## A look at elastic constant C12, density and elastic constant C44 in crystals that contain phosphorus

For 11 crystals that contain phosphorus, the elastic constant C12, density and elastic constant C44 listed here come from calculations with SevenNet-l3i5, carried out in SevenNet.

| crystal | structure | C12 (GPa) | density (g/cm³) | C44 (GPa) |
|---|---|---|---|---|
| Al4SbAs2P | R3m | 40.07 | 3.5 | 25.8 |
| In6Sb3As2P | P31m | 33.06 | 5.3 | 15.3 |
| SrAlP | P4/nmm | 40.88 | 3.0 | 10.8 |
| AlGa3As2P2 | P-4m2 | 27.25 | 4.2 | 45.6 |
| In5As4P | R3m | 34.54 | 5.2 | 21.0 |
| Al2Ga3AsP4 | R3m | 51.11 | 3.6 | 33.5 |
| Ba3CdP2O | P4/mmm | 18.12 | 4.4 | 7.6 |
| BP | zinc blende | 112.06 | 3.0 | 68.6 |
| Ta2BP | R-3m | 118.70 | 11.8 | 109.1 |
| Y4PSe3 | Pm-3m | 31.18 | 5.4 | 15.8 |
| In6SbAs2P3 | P-4m2 | 24.64 | 5.0 | 28.9 |

No consistent relation between the density and the elastic constant C12 emerges from these values.

Calculations like these do not establish that every crystal listed can be made, and some exist only as theoretical proposals.